### A table of point defects in crystals that contain iron with their maximum atomic spin moment and density of states near the Fermi level

Here we collect 15 point defects in crystals that contain iron together with their maximum atomic spin moment and density of states near the Fermi level. Every value was calculated with PBEsol, using VASP. Before these calculations, the structures were relaxed with a different method, PBE.

```
crystal     crystal structure                                               defect  max. spin moment of an atom (μB)  DOS within 0.4 eV of the Fermi level (states/eV per atom)
Fe2Ni3                   R-3m                                             16.7% Mn                             2.551                                                      1.345
Fe5Co2                   Fmmm                                             12.5% Zn                             2.579                                                      0.960
FeNiB2                 Pmn2_1                                             12.5% Mn                             1.080                                                      0.543
Fe2Co3Ni3                Pmmm                                             16.7% Mn                             2.954                                                      1.014
FeCu2GeS4               I-42m                  Fe-on-Ge antisite, cell of 32 atoms                             3.108                                                      0.529
Fe3Co4Ni5                Pmmm                                               20% Ga                             2.684                                                      0.953
TiFe6Ge6               P6/mmm                                             16.7% Si                             1.486                                                      0.958
AlFe                CsCl type                           Si-doped, cell of 32 atoms                             0.981                                                      1.043
Fe3Co2Ni               P4/mmm                                               25% Pt                             2.750                                                      0.926
HfFe2             cubic Laves                  Hf-on-Fe antisite, cell of 24 atoms                             1.838                                                      0.872
FeNi4Ir2Ge               Pmmm      25% Cu, −0.5% biaxial strain in the (100) plane                             2.870                                                      0.857
FePt3                  P4/mmm                           Au-doped, cell of 32 atoms                             3.303                                                      0.983
Li4Fe3MoP4               Amm2  Li vacancy (next to 4 Fe and 5 P), cell of 23 atoms                             1.444                                                      0.569
Fe3Sn                P6_3/mmc                                               25% Zn                             2.326                                                      0.743
VFeCoSi                 F-43m                   Co-on-V antisite, cell of 32 atoms                             1.225                                                      0.758
```

Of all the crystals in the table, Fe2Ni3 with 16.7% Mn has the highest density of states near the Fermi level, 1.345 states/eV per atom, and the Fe-on-Ge antisite in FeCu2GeS4 the lowest, 0.529 states/eV per atom. We find no clear connection between the maximum atomic spin moment and the density of states near the Fermi level of these crystals. Although Fe2Ni3 with 16.7% Mn and Fe5Co2 with 12.5% Zn are nearly equal in maximum atomic spin moment, at 2.551 μB and 2.579 μB, they differ clearly in density of states near the Fermi level, at 1.345 states/eV per atom and 0.960 states/eV per atom.